### Films with (100) faces and their minimum direct gap and surface energy

We consider 14 films with (100) faces. Their minimum direct gap and surface energy were calculated with VASP at the PBE level and are listed below.

```
crystal          crystal structure    film  minimum direct gap (eV)  surface energy (J/m²)
Al4InSb5(100)                 Imm2   6.7 Å                     0.37                  0.526
Y2ScInN4(100)               I4/mmm   9.5 Å                     0.38                  0.857
In2SbAs(100)                Pmn2_1   6.8 Å                     0.45                  0.409
InCuSe2(100)                Pmn2_1   4.1 Å                     0.51                  0.214
LaZnSbO(100)                P4/nmm   4.2 Å                     0.57                  0.534
In3SbP2(100)                 I-4m2   6.6 Å                     0.62                  0.485
Sc2GeTe3Se(100)               Imm2  14.5 Å                     0.70                  0.100
AlGa2Sb3(100)                 Imm2   8.8 Å                     0.83                  0.477
AlIn2Sb3(100)                I-4m2   4.6 Å                     1.05                  0.341
GaAlN2(100)                 Pmn2_1   7.9 Å                     2.10                  1.924
HfSnO4(100)                P-42_1m   4.8 Å                     2.29                  1.145
Zn5Se3S2(100)                I-4m2   4.0 Å                     2.45                  0.256
Sr2TiSnO6(100)                I4/m   5.7 Å                     3.00                  0.793
Al2O3(100)                    C2/m  17.4 Å                     4.46                  0.609
```

GaAlN2(100) shows the highest surface energy in the table (1.924 J/m²), while the lowest belongs to Sc2GeTe3Se(100) (0.100 J/m²). In this table, the minimum direct gap and the surface energy show no clear relation.